**Computed shear modulus, band gap and Debye temperature for a set of crystals of four elements**

For each of 12 crystals of four elements, the shear modulus, band gap and Debye temperature were calculated using PBE as implemented in VASP 6.6.1, and the results are collected in the following table.

```
crystal              shear modulus (GPa)  band gap (eV)  elastic Debye temperature (K)
RbLiSO4 (P6_3)                     18.29           5.33                            335
LiCdPO4 (I-4)                      21.30           3.15                            335
Na3Li4AgS4 (P-43m)                 12.67           2.26                            288
Mg2BeCd2Te5 (R3m)                  13.92           1.34                            180
Al2GaAs2P (I-4m2)                  42.61           1.30                            395
Ti4Co4Sb3As (P-43m)                78.14           1.08                            426
Mg2Cd2TeSe3 (Cm)                   14.79           1.02                            197
ZnCdSeS (Pmm2)                     21.61           0.88                            242
BaZnAsF (P4/nmm)                   23.67           0.26                            244
Rb2Na2PBr (P4mm)                    7.26           0.23                            169
PtRuSiGe (P2_1)                    54.26           0.00                            300
Al4Bi2SbP (P3m1)                   25.22           0.00                            246
```

Across the table, the shear modulus is highest for Ti4Co4Sb3As (78.14 GPa) and lowest for Rb2Na2PBr (7.26 GPa). In most cases, a crystal whose shear modulus is higher also has a Debye temperature that is higher. Al4Bi2SbP and RbLiSO4 depart from this trend: Al4Bi2SbP has the higher shear modulus (25.22 GPa against 18.29 GPa), yet its Debye temperature is lower (246 K against 335 K). The same departure from the trend is seen for ZnCdSeS and Na3Li4AgS4: the shear modulus is higher for ZnCdSeS (21.61 GPa) than for Na3Li4AgS4 (12.67 GPa), but the Debye temperature of ZnCdSeS (242 K) is lower than that of Na3Li4AgS4 (288 K).